Point defects in crystals that contain iron and their density of states near the Fermi level and maximum atomic spin moment

Below, 17 point defects in crystals that contain iron are listed together with their density of states near the Fermi level and maximum atomic spin moment. All values were obtained from calculations with PBE in SIESTA.

```
crystal       crystal structure                                       defect  DOS within 0.4 eV of the Fermi level (states/eV per atom)  max. spin moment of an atom (μB)
Fe2P                      P-62m                   Se-doped, cell of 27 atoms                                                       0.83                               2.3
Zr2FeB2                  P4/mbm                                        25% C                                                       0.51                               1.0
Fe2As                    P4/nmm  Fe vacancy (12-fold site), cell of 23 atoms                                                       0.99                               2.6
FeNi3                Cu3Au type             H interstitial, cell of 33 atoms                                                       0.79                               3.0
FeSb3                      Im-3          Fe-on-Sb antisite, cell of 32 atoms                                                       0.79                               2.8
FeCo2Sn3                   Pmma                                     8.33% Ge                                                       0.88                               1.9
BaHfFe2Si2                 P4mm                 Fe vacancy, cell of 23 atoms                                                       0.79                               0.4
Ga4FeAgSe8                   C2            Fe interstitial, cell of 29 atoms                                                       0.29                               3.4
Fe8CN                     Fm-3m                                     6.25% Ni                                                       0.92                               3.0
Ga2FeNi5N2               I4/mmm                                       10% In                                                       0.55                               2.2
AlFe                  CsCl type                   Sn-doped, cell of 32 atoms                                                       1.06                               1.0
FePd                       R-3m                                     12.5% Mn                                                       0.96                               3.8
Mg3FeB8                    Cmmm   Mg vacancy (site 2 of 2), cell of 23 atoms                                                       0.34                               1.9
FeCu2GeS4                 I-42m                 Ge vacancy, cell of 31 atoms                                                       0.45                               3.2
Fe3Ni4Pd2Pt3               Pmm2                                       25% Mn                                                       0.91                               3.7
FeNiPt2                  P4/mmm                                     12.5% Al                                                       1.03                               3.0
Fe                          bcc                                     12.5% Ni                                                       0.85                               2.6
```

The largest maximum atomic spin moment in the table is found for FePd with 12.5% Mn (3.8 μB), the smallest for the Fe vacancy in BaHfFe2Si2 (0.4 μB). Within this set, the density of states near the Fermi level gives no clear indication of the maximum atomic spin moment.